Calculated band gaps of crystals of space group Cm that contain nitrogen

We calculated the band gaps of 14 crystals of space group Cm that contain nitrogen with WC, using GPAW 26.7.0, and collect the results here. Structure relaxation had been done separately, with r2SCAN. Unlike the other columns, the mean atomic mass is taken from the formula rather than calculated.

| crystal | band gap (eV) | mean atomic mass (u) |
|---|---|---|
| Al2AsN | 0.00 | 36 |
| HfTi5C3N3 | 0.00 | 41 |
| Al6SbN5 | 0.00 | 29 |
| Al2In4AsPN4 | 0.00 | 56 |
| AlIn2PN2 | 0.00 | 53 |
| In2AsN | 0.00 | 80 |
| YSc2GaN4 | 0.59 | 38 |
| Al6PN5 | 0.62 | 22 |
| AlGa3InN5 | 0.83 | 42 |
| Ga5InN6 | 1.21 | 46 |
| Y3AlInN5 | 1.23 | 48 |
| AlGaInN3 | 1.25 | 42 |
| Ga3AlN4 | 2.45 | 37 |
| GaAlN2 | 2.98 | 31 |

Taking only the 6 crystals that contain gallium, the mean band gap is 1.55 eV. The remaining crystals average 0.23 eV. Across the table, the mean atomic mass does not follow the band gap in any obvious way.